# Computed entropy at 298 K, mean nearest-neighbour distance and linear thermal expansion coefficient at 300 K: crystals that contain aluminium

In the table, 6 crystals that contain aluminium are given with their entropy at 298 K, mean nearest-neighbour distance and linear thermal expansion coefficient at 300 K, which were obtained from PBEsol calculations in VASP.

| crystal | entropy at 298 K (J/(K·mol of atoms)) | mean nearest-neighbour distance (Å) | linear thermal expansion at 300 K (×10⁻⁶/K) |
|---|---|---|---|
| AlCu (WC type) | 29.98 | 2.569 | 17.0 |
| AlCoCu2 (P4/mmm) | 27.37 | 2.466 | 11.7 |
| Al3Mo2 (I4/mmm) | 25.82 | 2.638 | 7.7 |
| AlGaCu2Se4 (I-4) | 34.88 | 2.397 | 7.2 |
| Al2CuAgS4 (I-4) | 28.90 | 2.295 | 5.8 |
| AlInP2 (R3m) | 26.46 | 2.407 | 4.0 |

Crystals with a larger linear thermal expansion coefficient at 300 K tend to have a larger mean nearest-neighbour distance as well. This does not hold for every pair. AlCu has a larger linear thermal expansion coefficient at 300 K than Al3Mo2 (17.0 ×10⁻⁶/K against 7.7 ×10⁻⁶/K), but a smaller mean nearest-neighbour distance (2.569 Å against 2.638 Å). The mean nearest-neighbour distance of Al3Mo2, 2.638 Å, is the largest value in the table. At the other end, 2.295 Å is obtained for Al2CuAgS4.